The following table gives Debye temperature, elastic constant C12 and mean nearest-neighbour distance for 9 crystals with the Heusler structure that contain mercury, as calculated by VASP at the PBEsol level.

```json
[
  {"crystal": "LaZnHg2", "elastic Debye temperature (K)": 108, "C12 (GPa)": 61.2, "mean nearest-neighbour distance (Å)": 3.1102},
  {"crystal": "LaAlHg2", "elastic Debye temperature (K)": 100, "C12 (GPa)": 63.2, "mean nearest-neighbour distance (Å)": 3.1291},
  {"crystal": "LaCdHg2", "elastic Debye temperature (K)": 157, "C12 (GPa)": 58.3, "mean nearest-neighbour distance (Å)": 3.1585},
  {"crystal": "LaTlHg2", "elastic Debye temperature (K)": 125, "C12 (GPa)": 56.6, "mean nearest-neighbour distance (Å)": 3.2159},
  {"crystal": "Ca2HgSb", "elastic Debye temperature (K)": 166, "C12 (GPa)": 35.9, "mean nearest-neighbour distance (Å)": 3.2707},
  {"crystal": "Ac2ZnHg", "elastic Debye temperature (K)": 160, "C12 (GPa)": 39.1, "mean nearest-neighbour distance (Å)": 3.3876},
  {"crystal": "Cs2HgS", "elastic Debye temperature (K)": 122, "C12 (GPa)": 14.7, "mean nearest-neighbour distance (Å)": 3.5845},
  {"crystal": "Cs2HgSe", "elastic Debye temperature (K)": 116, "C12 (GPa)": 13.5, "mean nearest-neighbour distance (Å)": 3.6619},
  {"crystal": "Cs2HgTe", "elastic Debye temperature (K)": 104, "C12 (GPa)": 11.6, "mean nearest-neighbour distance (Å)": 3.8114}
]
```

Crystals with a higher elastic constant C12 tend to have a smaller mean nearest-neighbour distance. The tendency does not hold for LaAlHg2 compared with LaZnHg2. Although LaAlHg2 has the higher elastic constant C12 (63.2 GPa, against 61.2 GPa for LaZnHg2), its mean nearest-neighbour distance of 3.1291 Å is larger than the 3.1102 Å of LaZnHg2.

The largest mean nearest-neighbour distance in the table is that of Cs2HgTe (3.8114 Å), the smallest that of LaZnHg2 (3.1102 Å). The series Cs2HgS 3.5845 Å, Cs2HgSe 3.6619 Å, Cs2HgTe 3.8114 Å differs in a single element, taken from successive rows of one group. Mean nearest-neighbour distance increases throughout.